### Computed change in volume per atom and density of states near the Fermi level for niobium-doped crystals

For 13 niobium-doped crystals, we calculated the change in volume per atom and density of states near the Fermi level with PBEsol, using the unnamed code, and the results are collected in the table below.

```
crystal	crystal structure	defect	change in volume (%)	DOS within 0.4 eV of the Fermi level (states/eV per atom)
WSi4C5	R3m	Nb-doped, cell of 40 atoms	0.7	0.229
YZrN2	R-3m	Nb-doped, cell of 28 atoms	-1.0	0.239
HfTa4C5	R-3m	Nb-doped, cell of 40 atoms	-0.5	0.292
Mg2VO4	spinel	Nb-doped, cell of 28 atoms	2.3	0.296
Hf4TiN5	I4/mmm	Nb-doped, cell of 50 atoms	-0.3	0.338
TiRu	CsCl type	Nb-doped, cell of 32 atoms	0.6	0.350
Hf2InN	P6_3/mmc	Nb-doped, cell of 32 atoms	-0.6	0.351
Bi	R-3m	Nb-doped, cell of 32 atoms	-5.5	0.477
V3Al2WC2	P3m1	Nb-doped, cell of 32 atoms	1.5	0.547
WMo2	C2/m	Nb-doped, cell of 36 atoms	0.4	0.565
Ti2In5	P4/mbm	Nb-doped, cell of 28 atoms	0.1	0.622
Ti2Pd	I4/mmm	Nb-doped, cell of 27 atoms	0.6	0.799
Ta4Ru3W	I4/mmm	Nb-doped, cell of 32 atoms	0.0	0.865
```

- Of all the entries, Nb-doped Ta4Ru3W reaches the highest density of states near the Fermi level, 0.865 states/eV per atom, whereas Nb-doped WSi4C5 shows the lowest, 0.229 states/eV per atom.
- Within this table, the density of states near the Fermi level and the change in volume per atom show no clear relation to each other.
- Averaged over the 3 crystals that contain nitrogen, the density of states near the Fermi level is 0.309 states/eV per atom, compared with 0.504 states/eV per atom for the remaining ones.